This table covers 8 crystals of three elements. It shows maximum atomic spin moment and density of states near the Fermi level. Each value is an AM05 result from Quantum ESPRESSO 7.5. Each crystal structure was first relaxed with r2SCAN, then used in these calculations.

| crystal | max. spin moment of an atom (μB) | DOS within 0.2 eV of the Fermi level (states/eV per atom) |
|---|---|---|
| FeNi2Pd (R3m) | 2.78 | 1.27 |
| Fe3Co2Ni (P-3m1) | 2.80 | 1.21 |
| MnFeBi (P-62m) | 3.57 | 0.97 |
| MnFeSb (P-62m) | 3.24 | 0.66 |
| MnFeAs (P-62m) | 2.97 | 0.60 |
| RbCuCl3 (P6_3/mmc) | 0.50 | 0.81 |
| Fe3Co2Pt (P-3m1) | 2.88 | 1.17 |
| MnFeP (P-62m) | 2.73 | 0.68 |

Maximum atomic spin moment spans from 0.50 μB for RbCuCl3 to 3.57 μB for MnFeBi. So MnFeBi has the largest maximum atomic spin moment and RbCuCl3 the smallest maximum atomic spin moment. In this table, density of states near the Fermi level and maximum atomic spin moment show no clear relation. Replace one element by the next one down its group: MnFeP 2.73 μB, MnFeAs 2.97 μB, MnFeSb 3.24 μB, MnFeBi 3.57 μB. Each step raises the maximum atomic spin moment.